# Crystals that contain fluorine: calculated band gap and formation energy

For 10 crystals that contain fluorine, the band gap and formation energy were calculated with PBE+D3(BJ) using GPAW, and the results are collected in the table below.

```
crystal    structure  band gap (eV)  formation energy (eV/atom)
SrCaF4        P4/nmm           5.44                     -3.6345
Sr2SnPbF8       P4mm           3.42                     -3.0815
CaSnF4        P4/nmm           3.46                     -3.0242
BaCuTeF       P4/nmm           0.94                     -1.9267
TiMoN2F4        Amm2           1.72                     -1.9106
MoGeN2F4        Amm2           2.62                     -1.4401
MoGeP2F4        Amm2           1.09                     -1.1874
MoGeAs2F4       Amm2           0.83                     -1.1065
TaSbF           P3m1           0.00                     -0.8539
SnPF            P3m1           0.52                     -0.6877
```

The highest formation energy in the table belongs to SnPF, at -0.6877 eV/atom, and the lowest to SrCaF4, at -3.6345 eV/atom. As a rule, though not in every case, the formation energy is lower where the band gap is larger. MoGeN2F4 and BaCuTeF go against this tendency. MoGeN2F4 has the larger band gap (2.62 eV against 0.94 eV), yet its formation energy is higher (-1.4401 eV/atom against -1.9267 eV/atom).

With PBE+D3(BJ), calculated band gaps tend to fall below the measured values.